**Computed surface energy and work function for a set of films that contain palladium**

For each of the 11 films that contain palladium below, the surface energy and work function were calculated with PBEsol, using Quantum ESPRESSO.

| crystal | crystal structure | film | surface energy (J/m²) | work function (eV) |
|---|---|---|---|---|
| PdSe2(001) | Pa-3 | 9.5 Å | 0.350 | 4.800 |
| PdRuSi2(001) | P2_1 | 14.2 Å | 2.040 | 4.746 |
| Cd3Pd(111) | Cu3Au type | 9.6 Å | 0.789 | 4.502 |
| AuPd3(111) | Cu3Au type | 11.3 Å | 1.571 | 5.433 |
| SrPd2As2(100) | I4/mmm | 4.4 Å | 0.815 | 3.866 |
| PdTe2(10-10) | CdI2 type | 10.5 Å | 0.546 | 4.857 |
| PdTeSe(11-20) | P3m1 | 9.7 Å | 0.781 | 4.634 |
| In2NiAgPd(11-20) | P3m1 | 8.7 Å | 1.127 | 4.434 |
| SrPd2Ge2(100) | I4/mmm | 6.6 Å | 1.035 | 3.718 |
| Ag2Pd(100) | C2/m | 6.9 Å | 1.225 | 4.930 |
| FeNiPd(010) | Imm2 | 7.0 Å | 2.466 | 4.628 |

The surface energy is highest for FeNiPd(010), at 2.466 J/m², and lowest for PdSe2(001), at 0.350 J/m². In this table there is no clear relation between the surface energy and the work function.